Below you will find 7 crystals of three elements, together with their density, isotopically pure lattice thermal conductivity at 300 K and minimum optical phonon frequency. These numbers were calculated using UPET 0.3.1 and PET-MAD-S 1.6.

| crystal | structure | density (g/cm³) | lattice thermal conductivity at 300 K, single isotopes (W/(m K)) | min. optical phonon at Γ (cm⁻¹) |
|---|---|---|---|---|
| YGaN2 | P-4m2 | 5.32 | 30.5 | 178.02 |
| Cd2SeS | P-4m2 | 5.16 | 9.7 | 48.11 |
| Sc2InN3 | P-3m1 | 5.84 | 13.8 | 134.28 |
| LiZnN | half-Heusler | 4.96 | 19.0 | 342.57 |
| Sc4GaN5 | R-3m | 4.88 | 9.0 | 98.13 |
| BaCa2Sb2 | P-3m1 | 3.92 | 2.8 | 74.02 |
| MgZnSe2 | P-4m2 | 4.20 | 18.4 | 78.67 |

The minimum optical phonon frequency and the isotopically pure lattice thermal conductivity at 300 K tend to rise together in this table, although not without exception. Compared with MgZnSe2, Sc2InN3 has the higher minimum optical phonon frequency (134.28 cm⁻¹ against 78.67 cm⁻¹), yet its isotopically pure lattice thermal conductivity at 300 K of 13.8 W/(m K) is lower than the 18.4 W/(m K) of MgZnSe2. The highest minimum optical phonon frequency in this table is that of LiZnN, 342.57 cm⁻¹, while the lowest is that of Cd2SeS, 48.11 cm⁻¹.